## Mean nearest-neighbour distance and surface energy across films with (110) faces

For 11 films with (110) faces I calculated the mean nearest-neighbour distance and surface energy with PBE, using the unnamed code. The results are in the table below.

| crystal | crystal structure | film | mean nearest-neighbour distance (Å) | surface energy (J/m²) |
|---|---|---|---|---|
| TiAl(110) | P4/mmm | 8.0 Å | 2.78 | 1.7 |
| NaLaO2(110) | I4_1/amd | 6.8 Å | 2.25 | 1.1 |
| YCu(110) | CsCl type | 14.5 Å | 2.89 | 1.1 |
| BaSrSi4(110) | C222_1 | 20.0 Å | 2.67 | 0.8 |
| BeS(110) | zinc blende | 5.2 Å | 2.05 | 0.7 |
| Si2GeC(110) | Pmc2_1 | 15.1 Å | 2.01 | 0.5 |
| InAs(110) | zinc blende | 19.6 Å | 2.67 | 0.5 |
| NaFeF3(110) | Cmcm | 9.0 Å | 2.05 | 0.4 |
| ZnCdO2(110) | P4/mmm | 11.5 Å | 2.21 | 0.4 |
| ZnCdSb4(110) | F222 | 9.2 Å | 2.77 | 0.4 |
| Pb2SeS(110) | P4mm | 15.3 Å | 2.85 | 0.2 |

The highest surface energy in the table belongs to TiAl(110) (1.7 J/m²), the lowest to Pb2SeS(110) (0.2 J/m²). Mean nearest-neighbour distance does not follow surface energy in any obvious way in these data.